### Fermi velocity, Drude plasma energy, product of resistivity and mean free path and density of states near the Fermi level across crystals with the fcc structure

The Fermi velocity, Drude plasma energy, product of resistivity and mean free path and density of states near the Fermi level below were calculated for 9 crystals with the fcc structure with WC, using Elk. Relaxation of the structures was done earlier with PBEsol, not with the method used here.

| crystal | mean Fermi velocity (×10⁵ m/s) | Drude plasma energy (eV) | resistivity × mean free path (×10⁻¹⁶ Ω m²) | DOS within 0.2 eV of the Fermi level (states/eV per atom) |
|---|---|---|---|---|
| Rh | 6.2 | 10.25 | 3.2 | 1.26 |
| Pt | 4.4 | 8.89 | 3.5 | 1.78 |
| Ir | 7.9 | 10.74 | 3.7 | 0.91 |
| Al | 14.3 | 12.38 | 5.1 | 0.41 |
| Cu | 10.9 | 9.04 | 6.6 | 0.30 |
| Ag | 14.2 | 9.22 | 8.3 | 0.26 |
| Au | 13.4 | 8.87 | 8.4 | 0.28 |
| Ca | 3.5 | 4.11 | 11.7 | 1.25 |
| Ba | 3.2 | 2.93 | 19.9 | 1.64 |

The largest product of resistivity and mean free path belongs to Ba at 19.9 ×10⁻¹⁶ Ω m², the smallest product of resistivity and mean free path to Rh at 3.2 ×10⁻¹⁶ Ω m². Crystals with a higher Drude plasma energy mostly have a smaller product of resistivity and mean free path. One exception is Al compared with Rh: a higher Drude plasma energy (12.38 eV against 10.25 eV), but a larger product of resistivity and mean free path (5.1 ×10⁻¹⁶ Ω m² against 3.2 ×10⁻¹⁶ Ω m²).